Here are mean nearest-neighbour distance, bulk modulus and transverse speed of sound for 14 crystals that contain selenium. The calculations used PET-OMat-S and were carried out in UPET.

\begin{tabular}{lrrr}
\hline
crystal & mean nearest-neighbour distance (Å) & bulk modulus (GPa) & transverse speed of sound (km/s) \\
\hline
Al4SeC2S (I-4) & 2.092 & 105.71 & 4.586 \\
Be3Hg2Se3S2 (R3m) & 2.284 & 58.74 & 2.250 \\
MnCu2SnSe2S2 (Fmm2) & 2.377 & 59.81 & 2.102 \\
Cd3CoSeS3 (Amm2) & 2.463 & 52.38 & 2.063 \\
Hf2Sn2TeSe4S3 (P1) & 2.484 & 8.52 & 1.100 \\
Mg5Se2S3 (R3m) & 2.490 & 49.35 & 2.608 \\
ZnPbSeS (R3m) & 2.508 & 39.45 & 1.529 \\
ZnHgSe2 (P3m1) & 2.547 & 47.66 & 1.698 \\
MgTiSe3 (R-3) & 2.553 & 55.91 & 2.306 \\
Cd4Te2SeS (Cm) & 2.704 & 40.27 & 1.648 \\
CaMgGeSe3 (P-6) & 2.717 & 40.92 & 1.969 \\
Ge6SnTe6Se (Cm) & 2.810 & 30.15 & 1.774 \\
Y2Se3 (Immm) & 2.858 & 41.30 & 2.172 \\
Pb4TeSeS2 (P2/m) & 3.069 & 46.74 & 1.734 \\
\hline
\end{tabular}

- The bulk modulus ranges from 8.52 GPa for Hf2Sn2TeSe4S3 to 105.71 GPa for Al4SeC2S.
- A higher transverse speed of sound tends to go with a higher bulk modulus.
- Mg5Se2S3 and MnCu2SnSe2S2 are one exception to this. The transverse speed of sound of Mg5Se2S3 is higher (2.608 km/s against 2.102 km/s). Its bulk modulus is lower (49.35 GPa against 59.81 GPa).
- The mean bulk modulus is 31.42 GPa for the 4 crystals that contain tellurium. For the remaining crystals it is 55.12 GPa.